## Calculated mean nearest-neighbour distance and formation energy of crystals that contain tungsten

The entries in the table are the mean nearest-neighbour distance and formation energy of 12 crystals that contain tungsten, computed with PBE in CP2K 2026.2.

| crystal | structure | mean nearest-neighbour distance (Å) | formation energy (eV/atom) |
|---|---|---|---|
| WSb2 | Fdd2 | 2.71 | 0.44 |
| PtWGe2 | Heusler | 2.72 | 0.21 |
| RuW7 | P-4m2 | 2.59 | 0.15 |
| Ti3Al11W2 | P4mm | 2.74 | -0.28 |
| Hf2W3Si10 | C2/m | 2.63 | -0.31 |
| TaW5N6 | C2/m | 2.18 | -0.43 |
| Cr2WB3 | C2/m | 1.99 | -0.45 |
| WTeO6 | P4mm | 1.87 | -1.19 |
| Ba3WS6 | Fm-3m | 2.71 | -1.30 |
| AgWO3 | cubic perovskite | 2.12 | -1.49 |
| NbWO4 | I-4m2 | 2.00 | -2.13 |
| TiWO4 | P2/c | 1.94 | -2.42 |

Of the crystals listed, WSb2 has the highest formation energy, 0.44 eV/atom, and TiWO4 the lowest, -2.42 eV/atom. Crystals with a larger mean nearest-neighbour distance tend to have a higher formation energy as well, although the trend is not without exceptions. Ba3WS6 and TaW5N6 go against this trend. Ba3WS6 has the larger mean nearest-neighbour distance of the two (2.71 Å against 2.18 Å), yet its formation energy, -1.30 eV/atom, is lower than that of TaW5N6, -0.43 eV/atom. Cr2WB3 and NbWO4 have nearly the same mean nearest-neighbour distance (1.99 Å and 2.00 Å), but clearly different values of formation energy, -0.45 eV/atom and -2.13 eV/atom.